Table: mean nearest-neighbour distance, band gap, density and formation energy of crystals that contain sulfur

For 19 crystals that contain sulfur, the table lists mean nearest-neighbour distance, band gap, density and formation energy. These are calculated values, obtained with HSE06 in the unnamed plane-wave code.

| crystal | mean nearest-neighbour distance (Å) | band gap (eV) | density (g/cm³) | formation energy (eV/atom) |
|---|---|---|---|---|
| In2SeS (P4/nmm) | 2.781 | 0.00 | 6.0 | −0.44 |
| AlAgS2 (I-42d) | 2.340 | 3.14 | 3.9 | −0.91 |
| Al2Ag2SeS3 (C2) | 2.355 | 2.90 | 4.2 | −0.87 |
| Sn5PbS6 (C2/m) | 2.863 | 0.00 | 5.6 | −0.38 |
| AlAuS2 (P3m1) | 2.370 | 2.19 | 6.6 | −0.66 |
| Ca2SF2 (P-3m1) | 2.446 | 4.78 | 2.9 | −3.34 |
| In2SeS (P4/mmm) | 2.871 | 0.00 | 6.0 | −0.43 |
| Sc2TeS2 (Immm) | 2.634 | 1.62 | 3.7 | −1.92 |
| Cu2HgSiSeS3 (Cm) | 2.259 | 1.46 | 5.4 | −0.50 |
| Ba2SrS3 (Immm) | 3.103 | 3.19 | 4.1 | −2.31 |
| SrS3 (Aea2) | 2.303 | 2.13 | 3.0 | −1.13 |
| GaCuS2 (R-3m) | 2.224 | 1.61 | 4.2 | −0.52 |
| Sn2Pb3S5 (R-3m) | 2.946 | 0.31 | 6.6 | −0.48 |
| CoS (NiAs type) | 2.304 | 0.00 | 6.2 | −0.25 |
| SiSeS (P4/mbm) | 2.424 | 0.00 | 4.0 | 0.33 |
| FeCu3Se2S2 (Cmm2) | 2.296 | 0.00 | 4.7 | −0.30 |
| Cu3AsSe2S2 (Cmm2) | 2.302 | 0.00 | 5.1 | −0.24 |
| Cu2GeSe2S (Cmc2_1) | 2.313 | 1.12 | 5.2 | −0.36 |
| AlWSe3S (Amm2) | 2.382 | 0.00 | 6.1 | −0.41 |

Split the table into the 9 crystals that contain selenium and the rest, and the mean band gap is 0.61 eV in the first group and 1.90 eV in the second. On the whole, crystals with a higher formation energy have a smaller band gap, though not without exceptions. Cu2GeSe2S goes against this: its formation energy is higher than that of In2SeS (P4/nmm) (−0.36 eV/atom against −0.44 eV/atom), yet its band gap is larger (1.12 eV against 0.00 eV). Likewise, Al2Ag2SeS3 has a formation energy of −0.87 eV/atom and Sc2TeS2 one of −1.92 eV/atom, so the formation energy of Al2Ag2SeS3 is higher. Even so, the band gap of Al2Ag2SeS3 (2.90 eV) is larger than that of Sc2TeS2 (1.62 eV).